Crystals that contain manganese: net spin moment per atom and band gap on the k-point mesh

In this section we turn to 8 crystals that contain manganese, whose net spin moment per atom and band gap on the k-point mesh were calculated with r2SCAN using VASP 6.6.1 and are set out in the table below. It should be said that the structures were not relaxed in these calculations but had been relaxed beforehand with PBE+U. Gaps under 0.1 eV are given as zero. The mean atomic mass is listed alongside the calculated values, although it follows simply from the composition given by the formula.

```
crystal              mean atomic mass (u)  net moment per atom (μB)  gap on the k-point mesh (eV)
Li2MnCoF7 (C2/m)                    23.70                     0.273                          0.27
CsMnF5 (Pmc2_1)                     40.41                     0.429                          2.45
LaMnF6 (P4_2/mcm)                   38.48                     0.500                          1.21
Mn2AgO4 (spinel)                    40.25                     1.000                          0.00
TiMnZnO4 (P4_122)                   33.17                     0.000                          0.89
CsMnF3 (P6_3/mmc)                   48.97                     0.000                          3.97
BaNb2Mn2O9 (Cmc2_1)                 41.21                     0.572                          0.00
MnNi3Cu4O8 (R-3m)                   38.32                     0.437                          0.00
```

CsMnF5 and MnNi3Cu4O8 have nearly the same net spin moment per atom, 0.429 μB and 0.437 μB, but their band gaps on the k-point mesh differ clearly, at 2.45 eV and 0.00 eV. Comparing the net spin moment per atom with the band gap on the k-point mesh, one finds that a larger net spin moment per atom goes with a smaller band gap on the k-point mesh in most of the table. The tendency does not hold everywhere. Compared with TiMnZnO4, CsMnF5 has the larger net spin moment per atom (0.429 μB against 0.000 μB) but a band gap on the k-point mesh that is larger, 2.45 eV against 0.89 eV. LaMnF6 and Li2MnCoF7 form another such case. The net spin moment per atom of LaMnF6 (0.500 μB) is larger than that of Li2MnCoF7 (0.273 μB), and still the band gap on the k-point mesh of LaMnF6 is larger, at 1.21 eV compared with 0.27 eV. A mean band gap on the k-point mesh of 0.22 eV is found for the 4 crystals that contain oxygen, and of 1.98 eV for the rest.